# Minimum direct gaps for crystals of space group R3, as calculated

For 14 crystals of space group R3, the table gives the minimum direct gaps. These are calculated values, obtained with r2SCAN in VASP 6.6.1. The atomic positions and cell shapes come from an earlier relaxation with PBEsol. Note the difference in origin: the mean atomic mass follows from the formula, while the other values were calculated.

```
crystal     mean atomic mass (u)  minimum direct gap (eV)
Sc3InO6                       35                     4.62
Zr3Si3N8                      34                     2.90
Cd2SiSnO6                     47                     2.35
Li2NbAsO6                     28                     3.54
ScFe2BiO6                     46                     1.67
Al3GaO6                       25                     5.73
HfZn2SiO6                     43                     4.39
ScAlGa2Se6                    69                     1.33
LiSn2BiO6                     55                     3.23
Al3GaS6                       34                     2.61
AlGaIn2S6                     52                     1.78
LiPb2BiO6                     73                     1.40
Y3GaO6                        43                     5.06
Al3GaSe6                      62                     1.39
```

The minimum direct gap ranges from 1.33 eV for ScAlGa2Se6 up to 5.73 eV for Al3GaO6. Crystals with a larger minimum direct gap mostly have a lower mean atomic mass. HfZn2SiO6 and Zr3Si3N8 go against this. Although HfZn2SiO6 has the larger minimum direct gap of the two (4.39 eV and 2.90 eV), its mean atomic mass of 43 u is higher than the 34 u of Zr3Si3N8.